For 8 crystals that contain lutetium, the Debye temperature and Grüneisen parameter were calculated with PET-OMAD-S, using UPET, and are given in the following table. The mean atomic mass given in the table is not a result of the calculations but follows directly from the chemical formula.

| crystal | structure | elastic Debye temperature (K) | Grüneisen parameter at 300 K | mean atomic mass (u) |
|---|---|---|---|---|
| LuTiN2 | P4/mmm | 638.72 | 3.106 | 62.7 |
| LuAu | CsCl type | 185.49 | 2.240 | 186.0 |
| LuRu | CsCl type | 258.77 | 1.752 | 138.0 |
| LuNiSb | half-Heusler | 286.75 | 1.739 | 118.5 |
| LuBO3 | R-3c | 319.05 | 1.346 | 46.8 |
| LuTiH4 | P4/mmm | 453.48 | 1.111 | 37.8 |
| Na3Lu2YS6 | C2/m | 278.86 | 0.385 | 58.3 |
| LuVO4 | I4_1/amd | 396.81 | 0.091 | 48.3 |

- The Grüneisen parameter ranges from 0.091 for LuVO4 to 3.106 for LuTiN2.
- The mean atomic mass and the Grüneisen parameter tend to rise together across the table.
- The tendency does not hold for LuRu and LuTiN2. With a mean atomic mass of 138.0 u, LuRu exceeds LuTiN2 (62.7 u), but the Grüneisen parameter of LuRu, 1.752, is smaller than that of LuTiN2, 3.106.